Crystals that contain germanium: calculated effective hole mass and band gap

For 13 crystals that contain germanium, we calculated the effective hole mass and band gap using mBJ as implemented in VASP, and the results are collected here. Structural relaxation was done separately, with PBE. The mean atomic mass is not a calculated result but follows directly from the formula.

```
crystal	mean atomic mass (u)	hole mass (mₑ)	band gap (eV)
Ge2BiSbSe5 (Cm)	96.8	0.262	0.5
GeSe (R3m)	75.8	0.147	0.7
Si2Ge (C2/c)	42.9	0.250	1.1
Si3Ge (P3)	39.2	0.258	1.1
SiGe3Sn4N8 (P1)	52.1	0.784	1.7
TiGeO3 (Amm2)	33.7	0.877	2.3
SiGeSn2O8 (C2/m)	38.8	1.824	2.7
SiGeSn2O8 (Pm)	38.8	2.056	2.8
Si4GeC5 (R3m)	24.5	0.587	2.8
SiGeSn2O8 (P-1)	38.8	1.868	2.9
Mg2TiGeO6 (R3)	26.5	1.998	4.4
Mg2SiGeN4 (Pc)	25.7	2.071	4.5
Mg2GeSnO6 (R3)	33.6	2.295	4.7
```

In this set, the effective hole mass spans 0.147 mₑ (GeSe) to 2.295 mₑ (Mg2GeSnO6). Crystals with a larger band gap tend to have a larger effective hole mass as well. The trend does not hold for Si2Ge and Ge2BiSbSe5. Although Si2Ge has the larger band gap (1.1 eV versus 0.5 eV), its effective hole mass of 0.250 mₑ is smaller than the 0.262 mₑ of Ge2BiSbSe5. For the 3 crystals that contain magnesium, the effective hole mass averages 2.121 mₑ. The other crystals average 0.891 mₑ.